**Table of change in volume per atom and distance to the site's neighbours for point defects in crystals that contain copper**

For 6 point defects in crystals that contain copper I ran SCAN calculations in GPAW to get the change in volume per atom and distance to the site's neighbours. The values are in the table.

```
crystal    crystal structure    defect  change in volume (%)  mean distance to neighbours (Å)
Cu3AgI4                P-43m    25% Te                  -2.5                            2.508
Ga2Cu                 P4/mmm    25% Si                  -1.1                            2.623
Al7Cu2Ru5             P4/mmm  14.3% Ge                   0.6                            2.736
Al5Cu3                  Pmm2    20% Ga                   0.7                            2.718
Cu3AsSe4               I-42m  16.7% Zn                   2.5                            2.457
Co2NiCu3               P-3m1    25% Pd                   3.9                            2.591
```

The distance to the site's neighbours does not follow the change in volume per atom in any obvious way here. Al7Cu2Ru5 with 14.3% Ge has the largest distance to the site's neighbours in the table (2.736 Å), and Cu3AsSe4 with 16.7% Zn has the smallest distance to the site's neighbours (2.457 Å).